Crystals of space group Pmm2: bulk modulus, volume per atom and lattice parameter c

Below are the bulk modulus, volume per atom and lattice parameter c of 6 crystals of space group Pmm2. All values come from calculations with r2SCAN+rVV10 in VASP 6.6.1.

```
crystal   bulk modulus (GPa)  volume per atom (Å³)   c (Å)
Al3Ir                  167.5                  14.3  4.5681
AlGaSbP                 70.0                  24.3  5.8054
AlGaBiP                 63.4                  25.4  5.9106
GaIn3As4                63.3                  26.7  5.9714
CdHgSeS                 57.8                  27.1  5.9879
MgCdSeS                 57.3                  25.4  5.8425
```

Of all entries, Al3Ir shows the highest bulk modulus and MgCdSeS the lowest, with 167.5 GPa and 57.3 GPa respectively. The bulk modulus and the volume per atom tend to move in opposite directions: crystals with a higher bulk modulus mostly show a smaller volume per atom. An exception is GaIn3As4 against MgCdSeS: GaIn3As4 has the higher bulk modulus of the two (63.3 GPa against 57.3 GPa), yet its volume per atom of 26.7 Å³ is larger than that of MgCdSeS (25.4 Å³).